The entries of the following table give the volume per atom and density of 19 crystals that contain carbon, as computed with SevenNet-0 in SevenNet 0.13.0.

```
crystal             volume per atom (Å³)  density (g/cm³)
TiTaNbC3 (P3m1)                     11.0              9.0
TaSi2Ge2C (P3m1)                    15.5              7.0
NbMoSiC (Pmn2_1)                    13.4              7.1
Zr2Nb4C3N3 (P3m1)                   11.7              7.5
SiC (wurtzite)                      10.5              3.2
Si3CO8 (P-4)                        12.8              2.4
Ge3C (C2/m)                         17.4              5.5
HfTiC2 (R-3m)                       11.4              9.1
MoC (NiAs type)                     10.5              8.5
TaSi5Ge2C4 (P3m1)                   13.7              5.2
WSi2C3 (P3m1)                       11.2              6.8
CO2 (P6_222)                         8.3              2.9
Ta3Al2Si2C3 (R3m)                   13.1              8.7
GeC (rock salt)                     10.4              6.7
NbMoSiC (Pmm2)                      13.4              7.1
LuRu3C (Pm-3m)                      14.1             11.5
TiMo3CN3 (P3m1)                     10.3              7.9
LaAl3C3 (P6_3/mmc)                  13.4              4.5
Zr2CS (P6_3/mmc)                    15.6              6.0
```

The two ends of the range in volume per atom are marked by Ge3C, with 17.4 Å³, and by CO2, with 8.3 Å³. Within this set, the density of a crystal gives little indication of its volume per atom. A crystal's density equals the mean mass of its atoms divided by the volume each atom occupies. When mass is given in u and volume in Å³, a factor of 1.6605 converts the quotient to g/cm³. The 4 crystals that contain germanium have a mean volume per atom of 14.2 Å³, while the mean for the remaining crystals is 12.0 Å³.

These calculations do not settle whether every crystal listed can be made, and some of them have so far existed only on paper.